### Mean nearest-neighbour distance and density of crystals of space group P6_3/mmc that contain indium

Values for mean nearest-neighbour distance and density of 10 crystals of space group P6_3/mmc that contain indium come from PBEsol calculations run in Quantum ESPRESSO. Only the mean atomic mass is not a calculated value. It follows from the formula.

```
crystal   mean nearest-neighbour distance (Å)  mean atomic mass (u)  density (g/cm³)
In2Pt3                                   2.74                   163            14.68
InAuTe                                   2.96                   146             9.26
In                                       3.30                   115             7.47
GaInSe3                                  2.58                    84             5.71
ZrInNi2                                  2.57                    81             8.64
GaInO2                                   2.07                    54             7.09
Zn2In2O5                                 2.01                    49             6.33
ScInO2                                   2.14                    48             5.62
NaInO2                                   2.14                    42             4.64
AlInO3                                   1.94                    38             5.79
```

- The density and the mean atomic mass tend to move together: higher density, higher mean atomic mass.
- An exception: GaInO2 has a higher density than GaInSe3 (7.09 g/cm³, 5.71 g/cm³), and still its mean atomic mass is lower (54 u, 84 u).
- GaInSe3 is less dense than GaInO2 even though its atoms are heavier, because they take up more room: 24.53 Å³ per atom against 12.68 Å³. Density is mean atomic mass over volume per atom, so the larger volume outweighs the extra mass.
- AlInO3 and ScInO2 also break the trend: AlInO3 has the higher density (5.79 g/cm³ against 5.62 g/cm³), yet its mean atomic mass is lower (38 u against 48 u).
- More room per atom explains it: 14.17 Å³ for ScInO2 against 10.88 Å³ for AlInO3. As density is mean atomic mass divided by volume per atom, this outweighs the heavier atoms of ScInO2.
- The density averages 5.89 g/cm³ over the 5 crystals that contain oxygen and 9.15 g/cm³ over the rest.